Calculated volume per atom and elastic constant C44 for crystals of space group P-3m1

In the following table, 10 crystals of space group P-3m1 are compared by their volume per atom and elastic constant C44. These values come from calculations with WC in SIESTA.

\begin{tabular}{lrr}
\hline
crystal & volume per atom (Å³) & C44 (GPa) \\
\hline
Sr3ZrTi2O9 & 12.6 & 119.23 \\
YIn2N3 & 13.3 & 85.08 \\
Mg3SO2 & 12.1 & 83.51 \\
Sn3Te2S & 29.0 & 51.42 \\
CaMg2As2 & 23.2 & 42.72 \\
Cd2PbSe2S & 23.6 & 40.08 \\
KTiS2 & 20.0 & 38.75 \\
CaMg2Bi2 & 29.9 & 27.21 \\
GeSn & 29.4 & 21.20 \\
CsLi3S2 & 31.3 & 5.74 \\
\hline
\end{tabular}

Crystals with a larger volume per atom mostly have a lower elastic constant C44, although this is a tendency and not a strict rule. Sn3Te2S and KTiS2 go against this tendency. Sn3Te2S has the larger volume per atom of the two (29.0 Å³ against 20.0 Å³), but its elastic constant C44 (51.42 GPa) is higher than that of KTiS2 (38.75 GPa). The volume per atom ranges from 12.1 Å³ for Mg3SO2 up to 31.3 Å³ for CsLi3S2.